**Computed effective electron mass and band gap of crystals that contain oxygen**

Below are effective electron mass and band gap of 6 crystals that contain oxygen. They come from LDA (VWN) calculations run in FLEUR. The crystal structures were relaxed beforehand with PBE. The mean atomic mass is not a result of the calculations. It follows from the formula.

```
crystal	electron mass (mₑ)	mean atomic mass (u)	band gap (eV)
ZrGeO4 (Cmmm)	0.348	38	1.16
MgZn3O4 (Amm2)	0.213	36	1.21
CaTiO3 (cubic perovskite)	0.514	27	1.77
Sr2ZnMoO6 (Fm-3m)	1.384	43	2.11
LuTaO4 (P2_1)	1.818	70	3.14
LaY2ScO6 (P3m1)	1.266	46	3.41
```

The band gap and the effective electron mass tend to rise together. MgZn3O4 and ZrGeO4 go against the tendency. The band gap is larger for MgZn3O4, at 1.21 eV against 1.16 eV. Its effective electron mass is still smaller, at 0.213 mₑ against 0.348 mₑ. LaY2ScO6 has the largest band gap in the table, at 3.41 eV. ZrGeO4 has the smallest, at 1.16 eV.